Listed in this table are 6 crystals that contain tellurium, together with their Debye temperature and elastic constant C44. All values were calculated with optPBE-vdW using VASP 6.6.1.

| crystal | structure | elastic Debye temperature (K) | C44 (GPa) |
|---|---|---|---|
| Zn2AlAuTe4 | I-42m | 193.22 | 26 |
| Zn2AlAgTe4 | I-42m | 198.26 | 25 |
| NaZn2AlTe4 | I-42m | 171.39 | 15 |
| NaAlTe2 | I-42d | 146.81 | 13 |
| ZnBeTe2 | P3m1 | 256.31 | 23 |
| AlAuTe2 | I-42d | 175.04 | 23 |

As a rule, the Debye temperature and the elastic constant C44 rise together in this table, although individual crystals may depart from this. The tendency does not hold for ZnBeTe2 and Zn2AlAuTe4. With a Debye temperature of 256.31 K, ZnBeTe2 lies above Zn2AlAuTe4 at 193.22 K, yet the elastic constant C44 of ZnBeTe2 is lower, with 23 GPa against 26 GPa. The elastic constant C44 ranges from 13 GPa for NaAlTe2 to 26 GPa for Zn2AlAuTe4.